Crystals of space group P2/m compared by density and volume per atom

We calculated the density and volume per atom of 18 crystals of space group P2/m with PBE, using the unnamed plane-wave code, and list them in the table. The mean atomic mass in the table is not a result of the calculations but follows directly from the formula.

| crystal | density (g/cm³) | volume per atom (Å³) | mean atomic mass (u) |
|---|---|---|---|
| C | 2.12 | 9.43 | 12.0 |
| RuWO4 | 8.71 | 11.09 | 58.2 |
| Zn4HO4 | 5.25 | 11.47 | 36.3 |
| Sn7O16 | 5.90 | 13.31 | 47.3 |
| NbRu | 10.09 | 15.97 | 97.0 |
| TiAl5 | 3.08 | 16.45 | 30.5 |
| Al | 2.65 | 16.89 | 27.0 |
| SnH | 5.34 | 18.61 | 59.9 |
| Hf4C | 12.58 | 19.17 | 145.2 |
| Ca2H5 | 1.04 | 19.36 | 12.2 |
| TiMoSe4 | 5.51 | 23.10 | 76.6 |
| In8H | 6.63 | 25.57 | 102.2 |
| Si2Te3 | 5.53 | 26.35 | 87.8 |
| Zr3HfS8 | 3.71 | 26.43 | 59.1 |
| In5Sb3As2 | 6.70 | 27.00 | 108.9 |
| Hf3SnSe8 | 5.94 | 29.95 | 107.2 |
| Te | 6.44 | 32.89 | 127.6 |
| BaHgI4 | 4.61 | 50.77 | 140.9 |

The density and the mean atomic mass largely go together: a higher density usually comes with a higher mean atomic mass. One exception is RuWO4, which has a higher density than BaHgI4 (8.71 g/cm³ against 4.61 g/cm³) but a lower mean atomic mass (58.2 u against 140.9 u). That BaHgI4 is less dense than RuWO4 despite its heavier atoms is explained by its larger volume per atom, 50.77 Å³ compared with 11.09 Å³. Because density equals the mean atomic mass over the volume per atom, the extra room wins.